We calculated the minimum direct gap and density of 18 crystals of space group P-3m1 with PBE in the unnamed plane-wave code. The results are collected in the table.

| crystal | minimum direct gap (eV) | density (g/cm³) |
|---|---|---|
| K2PtF6 | 2.54 | 4.444 |
| V2Tl4O7 | 2.62 | 6.770 |
| K2PtC2 | 0.95 | 4.022 |
| Zr2TiO6 | 2.03 | 5.686 |
| ZrHf2Pb3O9 | 2.46 | 9.229 |
| ScInCu2O4 | 0.97 | 5.352 |
| Rb2PtC2 | 1.08 | 4.765 |
| Mg2PbSe2S | 1.54 | 5.414 |
| Ba4HgSnS6 | 1.14 | 4.943 |
| Rb2SnF6 | 5.30 | 4.055 |
| LiCuB2C2 | 1.10 | 4.055 |
| Zr2GeO6 | 2.26 | 6.102 |
| V2In4O7 | 0.82 | 4.682 |
| MgSnPb4Te6 | 0.64 | 7.168 |
| LaAl2BiO6 | 2.52 | 6.120 |
| HfSnO4 | 2.13 | 3.326 |
| Cs2NaPb3I9 | 1.52 | 4.367 |
| Mg2ZnO3 | 3.00 | 4.574 |

The density ranges from 3.326 g/cm³ for HfSnO4 to 9.229 g/cm³ for ZrHf2Pb3O9. In this table, the minimum direct gap and the density show no clear relation. Crystals that contain zirconium, 3 in this table, reach a mean density of 7.006 g/cm³. The remaining crystals have a mean of 4.937 g/cm³.